The table lists the maximum shift of a host atom and outward shift of the neighbours of 7 germanium vacancies, calculated with PBEsol in the unnamed code.

| crystal | crystal structure | defect | max. shift of a host atom (Å) | mean outward shift of neighbours (Å) |
|---|---|---|---|---|
| Si3Ge11 | Cm | Ge vacancy (site 1 of 11), cell of 41 atoms | 0.4 | −0.38 |
| Si9Ge | R3m | Ge vacancy, cell of 39 atoms | 0.5 | −0.31 |
| Ge15Sn | P3m1 | Ge vacancy (site 4 of 15), cell of 47 atoms | 0.5 | −0.43 |
| BaSrRh4Ge4 | C2/m | Ge vacancy (site 1 of 2), cell of 29 atoms | 0.1 | 0.02 |
| GaFe3Ge2 | P6/mmm | Ge vacancy, cell of 35 atoms | 0.1 | −0.01 |
| NiPdGe | P4/nmm | Ge vacancy, cell of 23 atoms | 0.1 | −0.06 |
| Si2Ge3Sn | I-4m2 | Ge vacancy (next to 4 Si), cell of 53 atoms | 0.3 | −0.24 |

With 0.02 Å, the Ge vacancy in BaSrRh4Ge4 showed the largest outward shift of the neighbours of all entries. At the other end, the outward shift of the neighbours of the Ge vacancy in Ge15Sn was −0.43 Å. When the crystals were compared pairwise, the one with the larger outward shift of the neighbours usually had the smaller maximum shift of a host atom. For the Ge vacancy in Si9Ge and the Ge vacancy in Si3Ge11, the relation was reversed: the Ge vacancy in Si9Ge had the larger outward shift of the neighbours (−0.31 Å, compared with −0.38 Å), yet its maximum shift of a host atom (0.5 Å) was larger than that of the Ge vacancy in Si3Ge11 (0.4 Å). The 3 crystals that contain silicon had a mean outward shift of the neighbours of −0.31 Å, compared with −0.12 Å for the remainder.